The table below collects the Young's modulus, elastic constant C11 and elastic constant C44 of 9 crystals that contain hafnium, all of which were calculated at the MACE-MPA-0 level with MACE 0.3.16.

```
crystal     structure  Young's modulus (GPa)  C11 (GPa)  C44 (GPa)
HfGeO4          F-43m                   48.2      107.0      23.52
HfWN             P3m1                  158.4      329.6      31.89
Hf3Bi2S3        P-62m                   79.3      133.6      36.90
ZrHfMo2N4      P4/mmm                  241.7      411.9      52.76
Hf2FePt3         R-3m                  230.8      351.9      69.87
Ba3HfTi2O9      P-3m1                  246.9      300.9      94.65
HfSi4C5           I-4                  215.5      282.1     114.57
Zr2HfNb2N5        R3m                  283.7      409.6     146.05
Zr2Hf3N5         R-3m                  335.9      434.9     151.45
```

The data suggest that the elastic constant C44 is generally higher in crystals whose Young's modulus is higher. One pair that goes against it is ZrHfMo2N4 and HfSi4C5. Although ZrHfMo2N4 has the higher Young's modulus, 241.7 GPa compared with 215.5 GPa, its elastic constant C44 of 52.76 GPa is lower than the 114.57 GPa of HfSi4C5. Averaged over the 3 crystals that contain zirconium, the Young's modulus is 287.1 GPa, while the other crystals average 163.2 GPa. The Young's modulus spans the range from 48.2 GPa for HfGeO4 to 335.9 GPa for Zr2Hf3N5.